I used VASP with PBEsol to calculate the cohesive energies of the 12 crystals that contain carbon in this table. Before these calculations I had relaxed all crystal structures with HSE06. The mean atomic mass in the table is not a calculated result. It follows from the formula.

| crystal | cohesive energy (eV/atom) | mean atomic mass (u) |
|---|---|---|
| BeCN2 (I-42d) | 6.322 | 12 |
| MgCN2 (R-3m) | 5.862 | 16 |
| SiC (wurtzite) | 6.866 | 20 |
| MgZnC2N4 (P2/m) | 5.527 | 21 |
| Si6GeC5 (P31m) | 6.274 | 25 |
| ZnCN2 (R-3m) | 5.193 | 26 |
| GeSiC2 (P-4m2) | 6.346 | 31 |
| CdCN2 (R-3m) | 5.006 | 38 |
| AgCSN (R3m) | 4.736 | 41 |
| GeSnC2 (P-4m2) | 5.442 | 54 |
| HgCN2 (R-3m) | 4.424 | 60 |
| AgTeCN (R3m) | 4.435 | 65 |

The cohesive energy ranges from 4.424 eV/atom for HgCN2 to 6.866 eV/atom for SiC. On the whole, the cohesive energy is lower where the mean atomic mass is higher. GeSiC2 and MgCN2 go against this. GeSiC2 has the higher mean atomic mass of the two, 31 u compared with 16 u, but its cohesive energy, 6.346 eV/atom, is higher than the 5.862 eV/atom of MgCN2. I see the same break in the pattern for SiC compared with BeCN2. SiC has a higher mean atomic mass, 20 u to 12 u, while its cohesive energy (6.866 eV/atom) is higher than that of BeCN2 (6.322 eV/atom). Mean cohesive energy: 6.495 eV/atom for the 3 crystals that contain silicon, 5.216 eV/atom for the others.